Crystals of space group R-3m and their density and mean nearest-neighbour distance

The density and mean nearest-neighbour distance of 15 crystals of space group R-3m were computed with r2SCAN in the unnamed code. The table collects the results. The mean atomic mass follows directly from the formula and was not calculated.

| crystal | density (g/cm³) | mean nearest-neighbour distance (Å) | mean atomic mass (u) |
|---|---|---|---|
| ZrFe6Ge4 | 7.854 | 2.5181 | 65 |
| Mo2SiC | 7.482 | 2.2565 | 58 |
| HfTi4N5 | 7.358 | 2.1404 | 44 |
| BaHfH6 | 7.300 | 2.0348 | 40 |
| In2Ni3S2 | 6.929 | 2.3096 | 67 |
| CoNi2IrSi8 | 6.131 | 2.3165 | 49 |
| KCd4As3 | 5.605 | 2.7772 | 89 |
| Sc3Ga2N5 | 5.412 | 2.1817 | 34 |
| Ti7CN6 | 5.344 | 2.1173 | 31 |
| MgZnSe2 | 5.227 | 2.6844 | 62 |
| Sc2AsO | 4.868 | 2.4311 | 45 |
| Al4GaN5 | 4.860 | 2.0311 | 25 |
| InP3 | 4.228 | 2.3182 | 52 |
| Mg6Sb3As | 3.546 | 2.7370 | 59 |
| AlCuS2 | 3.470 | 2.2016 | 39 |

Where the mean atomic mass is higher, the mean nearest-neighbour distance is usually larger too. For Mo2SiC and Sc2AsO the order is not as expected. Mo2SiC has a higher mean atomic mass (58 u against 45 u) and a smaller mean nearest-neighbour distance (2.2565 Å against 2.4311 Å). Of all entries, KCd4As3 has the largest mean nearest-neighbour distance (2.7772 Å). Al4GaN5 has the smallest (2.0311 Å). The mean atomic mass of Mo2SiC (58 u) is close to that of Mg6Sb3As (59 u). The mean nearest-neighbour distance, however, is 2.2565 Å for Mo2SiC and 2.7370 Å for Mg6Sb3As.